**Computed density of states near the Fermi level and lattice parameter a for a set of crystals of space group I-4m2 that contain nickel**

Listed below are 6 crystals of space group I-4m2 that contain nickel with their density of states near the Fermi level and lattice parameter a, as obtained from PBEsol calculations in CP2K 2026.2.

```
crystal	DOS within 0.2 eV of the Fermi level (states/eV per atom)	a (Å)
NbAl2Ni	0.85	3.79
BaNiAgP2	0.61	4.13
SrNiAgP2	0.30	4.15
BaNiCuAs2	0.56	4.18
BaNiCuSb2	0.41	4.57
BaNiCuP2	0.59	3.97
```

Among the listed crystals, the lattice parameter a of BaNiCuSb2 is largest and that of NbAl2Ni is smallest, with 4.57 Å and 3.79 Å respectively. A tendency is seen for the lattice parameter a to be smaller where the density of states near the Fermi level is higher.

An exception to this tendency is BaNiAgP2: its density of states near the Fermi level is higher than that of BaNiCuP2 (0.61 states/eV per atom against 0.59 states/eV per atom), yet its lattice parameter a is larger (4.13 Å against 3.97 Å). When one element is exchanged for the next heavier member of its group, as in BaNiCuP2 3.97 Å, BaNiCuAs2 4.18 Å, BaNiCuSb2 4.57 Å, the lattice parameter a rises each time. Averaged over the 3 crystals that contain copper, the lattice parameter a is 4.24 Å. For the other crystals the average is 4.02 Å.

It is not shown by calculations of this type that all of these crystals can be made. Some have so far only been described on paper.